Films with (100) faces: work function and density of states near the Fermi level

Here we collect 15 films with (100) faces. For each one the table gives the work function and density of states near the Fermi level, calculated with optB88-vdW using CP2K. We did not relax the structures with the same method. They had already been relaxed with r2SCAN.

| crystal | crystal structure | film | work function (eV) | DOS within 0.2 eV of the Fermi level (states/eV per atom) |
|---|---|---|---|---|
| NiSi(100) | Pmmn | 13.3 Å | 4.846 | 0.31 |
| SrCu2Sb2(100) | P4/nmm | 6.8 Å | 4.236 | 0.42 |
| RuB2(100) | Pmmn | 4.3 Å | 5.135 | 0.44 |
| NbWSi2Ge2(100) | C2/m | 16.3 Å | 4.393 | 0.46 |
| TaWN2(100) | Imm2 | 7.2 Å | 4.823 | 0.46 |
| SrPd2Ge2(100) | I4/mmm | 6.5 Å | 3.757 | 0.53 |
| Sr2AlPd2(100) | Fdd2 | 7.7 Å | 3.032 | 0.71 |
| Nb2C(100) | Pnma | 10.9 Å | 3.488 | 0.74 |
| Nb2Mo3(100) | C2/m | 13.0 Å | 4.335 | 0.74 |
| WSiGe(100) | I4mm | 6.5 Å | 4.908 | 0.74 |
| W5Mo(100) | C2/m | 18.9 Å | 4.444 | 0.74 |
| TiTa2Si2(100) | P4/mbm | 9.9 Å | 4.490 | 0.76 |
| Nb8Au(100) | I4/mmm | 19.3 Å | 4.043 | 1.07 |
| Ta8Pt(100) | I4/mmm | 9.6 Å | 4.199 | 1.14 |
| PtRu(100) | Pmn2_1 | 8.2 Å | 5.231 | 1.46 |

Sorting by density of states near the Fermi level does not bring any clear order into work function for this set.